Below are the outward shift of the neighbours, defect formation energy and maximum shift of a host atom of 9 germanium vacancies. The calculations used MACE-MPA-0 as implemented in MACE 0.3.16.

| crystal | crystal structure | defect | mean outward shift of neighbours (Å) | defect formation energy (eV) | max. shift of a host atom (Å) |
|---|---|---|---|---|---|
| Nb5Ge3B | P6_3/mcm | Ge vacancy, cell of 35 atoms | -0.017 | 2.894 | 0.11 |
| Ge4SeS7 | R3m | Ge vacancy (next to 6 S), cell of 23 atoms | 0.163 | 4.224 | 0.19 |
| GeSnO4 | Pmn2_1 | Ge vacancy, cell of 23 atoms | 0.133 | 10.388 | 0.26 |
| SiGe3 | P-4m2 | Ge vacancy (next to 2 Ge and 2 Si), cell of 31 atoms | -0.314 | 2.248 | 0.42 |
| KAgGeF6 | F-43m | Ge vacancy, cell of 35 atoms | 0.474 | 9.631 | 0.47 |
| Ge5Sn3 | Amm2 | Ge vacancy (site 3 of 4), cell of 31 atoms | -0.372 | 0.883 | 0.53 |
| Si4GeSn3 | P2 | Ge vacancy, cell of 31 atoms | -0.367 | 1.047 | 0.74 |
| GeSe2 | I-42d | Ge vacancy, cell of 23 atoms | -0.641 | 2.206 | 0.91 |
| Ge5Sn | P2/m | Ge vacancy (site 1 of 5), cell of 23 atoms | -0.469 | 1.189 | 1.87 |

The Ge vacancy in KAgGeF6 has the largest outward shift of the neighbours in the table, 0.474 Å, and the Ge vacancy in GeSe2 has the smallest outward shift of the neighbours, -0.641 Å. The defect formation energy and the outward shift of the neighbours tend to rise together: a higher defect formation energy usually comes with a larger outward shift of the neighbours. The Ge vacancy in GeSe2 and the Ge vacancy in Ge5Sn3 run counter to this tendency. The defect formation energy of the Ge vacancy in GeSe2 (2.206 eV) exceeds that of the Ge vacancy in Ge5Sn3 (0.883 eV), whereas the outward shift of the neighbours of the Ge vacancy in GeSe2 (-0.641 Å) is smaller than that of the Ge vacancy in Ge5Sn3 (-0.372 Å). All defects here are neutral, and their energies are for atoms exchanged with the pure elements.